**Selenium-doped crystals: maximum atomic spin moment and substitution energy**

The table below lists the maximum atomic spin moment and substitution energy of 13 selenium-doped crystals, all calculated with PBEsol in Quantum ESPRESSO.

```
crystal,crystal structure,defect,max. spin moment of an atom (μB),substitution energy (eV)
K2NaCl3,P-3m1,"Se-doped, cell of 24 atoms",0.68,3.6
BeSiN2,Pna2_1,"Se-doped, cell of 64 atoms",0.07,7.0
Ca3PI3,I4_132,"Se-doped, cell of 28 atoms",0.19,1.6
Si2GeN4,P2_1/m,"Se-doped, cell of 28 atoms",0.20,4.8
Cs2PdBr4,P4/mmm,"Se-doped, cell of 28 atoms",0.36,2.1
Na3ClO,Pm-3m,"Se-doped, cell of 40 atoms",0.21,2.5
LiF,rock salt,"Se-doped, cell of 32 atoms",0.42,7.9
PbF2,R-3m,"Se-doped, −3% biaxial strain in the (111) plane, cell of 24 atoms",0.40,5.8
YClO,P4/nmm,"Se-doped, −1.5% biaxial strain in the (001) plane, cell of 24 atoms",0.51,3.1
Na2HCl,R-3m,"Se-doped, −0.8% biaxial strain in the (0001) plane, cell of 28 atoms",0.53,3.5
AlH6ClO4,C2/c,"Se-doped, cell of 48 atoms",0.35,3.3
Ba2HF3,R3m,"Se-doped, cell of 24 atoms",0.31,6.4
Y2C3N6,C2/m,"Se-doped, cell of 33 atoms",0.10,3.9
```

Of all the crystals in the table, Se-doped LiF has the highest substitution energy, 7.9 eV, and Se-doped Ca3PI3 the lowest, 1.6 eV. In this set of crystals, knowing the maximum atomic spin moment tells us little about the substitution energy. The two show no clear connection. Averaged over the 3 crystals that contain fluorine, the substitution energy comes to 6.7 eV, compared with 3.5 eV for the rest. The defect energies assume neutral defects, with atoms exchanged with the pure elements.